**Calculated minimum optical phonon frequency and estimated Vickers hardness for crystals that contain indium**

The table below lists the minimum optical phonon frequency and estimated Vickers hardness of 9 crystals that contain indium, calculated with PET-MAD-S 1.6 in UPET 0.3.1.

```
crystal,structure,min. optical phonon at Γ (cm⁻¹),estimated Vickers hardness (GPa)
In6Sb5As,Cm,36.8,3.2
In4Sb3P,P-4m2,40.8,3.4
Ga3In3Sb5P,Pm,38.3,3.8
GaIn6As5N2,R3m,26.0,4.5
AlIn4P5,R3m,40.3,4.9
Al3In2As2P3,R3m,42.7,5.5
Ga2InAsP2,Imm2,66.4,6.0
InBP2,R3m,102.0,7.5
InB3As4,P-43m,102.7,9.9
```

The highest estimated Vickers hardness in the set belongs to InB3As4 (9.9 GPa), and the lowest belongs to In6Sb5As (3.2 GPa). Crystals with a higher minimum optical phonon frequency tend to have a higher estimated Vickers hardness as well, though the trend is not strict. Among the crystals that break the pattern are In4Sb3P and GaIn6As5N2, where a higher minimum optical phonon frequency for In4Sb3P (40.8 cm⁻¹ against 26.0 cm⁻¹) goes with a lower estimated Vickers hardness (3.4 GPa against 4.5 GPa).